Here are formation energy, mean nearest-neighbour distance and density of states near the Fermi level for 10 crystals of two elements. The calculations used r2SCAN+SOC and were carried out in the unnamed code. The mean atomic mass is not a result of the calculations. It follows from the formula.

| crystal | structure | formation energy (eV/atom) | mean nearest-neighbour distance (Å) | mean atomic mass (u) | DOS within 0.2 eV of the Fermi level (states/eV per atom) |
|---|---|---|---|---|---|
| InMo3 | P4/mmm | 0.2407 | 2.7474 | 101 | 0.60 |
| V7Cu | Im-3m | 0.0511 | 2.5634 | 53 | 1.30 |
| InCu2 | P4/nmm | 0.0389 | 2.5732 | 81 | 0.36 |
| W3Mo | Cmmm | 0.0068 | 2.7359 | 162 | 0.41 |
| PtRh3 | I4/mmm | -0.0269 | 2.7108 | 126 | 1.39 |
| V5Sn | Cmmm | -0.0571 | 2.5507 | 62 | 0.86 |
| Rh5Mo | P-62m | -0.1675 | 2.6761 | 102 | 1.08 |
| OsB2 | P6_3/mmc | -0.2050 | 1.9772 | 71 | 0.29 |
| CeIr5 | P6/mmm | -0.3892 | 2.7060 | 184 | 1.23 |
| Ti4Al3 | P6/mmm | -0.4094 | 2.5733 | 39 | 0.53 |

A larger mean nearest-neighbour distance tends to go with a higher mean atomic mass. InMo3 and CeIr5 are one exception to this. The mean nearest-neighbour distance of InMo3 is larger (2.7474 Å against 2.7060 Å). Its mean atomic mass is lower (101 u against 184 u). The mean nearest-neighbour distance ranges from 1.9772 Å for OsB2 to 2.7474 Å for InMo3. Compare Rh5Mo with CeIr5. Their mean nearest-neighbour distances nearly match, at 2.6761 Å and 2.7060 Å. Their mean atomic masses do not, at 102 u and 184 u.